# Computed values for films that contain antimony: work function and surface energy

These are my PBE results from Quantum ESPRESSO 7.5 for 20 films that contain antimony, listing the work function and surface energy of each.

```
crystal	crystal structure	film	work function (eV)	surface energy (J/m²)
LaSb(001)	rock salt	16.4 Å	3.83	0.48
CrSb(10-10)	NiAs type	3.5 Å	4.78	0.90
LaSb2(110)	Cmce	4.5 Å	4.21	0.40
FeSb(11-20)	NiAs type	6.0 Å	4.44	1.21
BiSbTe3(100)	Immm	9.1 Å	4.37	0.14
Pd2BiSb(11-20)	P-6m2	4.2 Å	3.95	0.52
MgPtSb(110)	half-Heusler	11.2 Å	4.29	0.83
BaPtSb(11-20)	P-6m2	9.2 Å	3.47	0.66
LiZnSb(10-10)	P6_3mc	3.9 Å	4.16	0.63
InB2Sb3(100)	Imm2	5.9 Å	4.79	0.55
InNi2Sb(100)	Pmn2_1	3.8 Å	4.25	0.83
RuSb2(100)	Pnnm	12.0 Å	4.54	1.60
CdNiSb4(001)	P2_1/c	6.6 Å	4.63	0.25
PtSb(11-20)	NiAs type	6.3 Å	4.73	0.69
GaIn2Sb2P(010)	Imm2	6.7 Å	4.61	0.45
Al2Ga3Sb2As3(100)	I-4m2	6.3 Å	4.82	0.56
Ni3Sn2Sb2(001)	C2/m	15.6 Å	4.40	0.66
Cu2Sb(001)	P4/nmm	18.4 Å	4.40	0.46
LaSbTe(100)	P4/nmm	6.6 Å	4.27	0.85
GaSb(110)	P4/mmm	5.8 Å	4.76	0.23
```

In this set, the surface energy and the work function don't seem to be connected in any obvious way. Taking only the 3 crystals that contain gallium, the average work function is 4.73 eV. The remaining crystals average 4.32 eV. I get the largest work function for Al2Ga3Sb2As3(100), 4.82 eV, and the smallest work function for BaPtSb(11-20), 3.47 eV.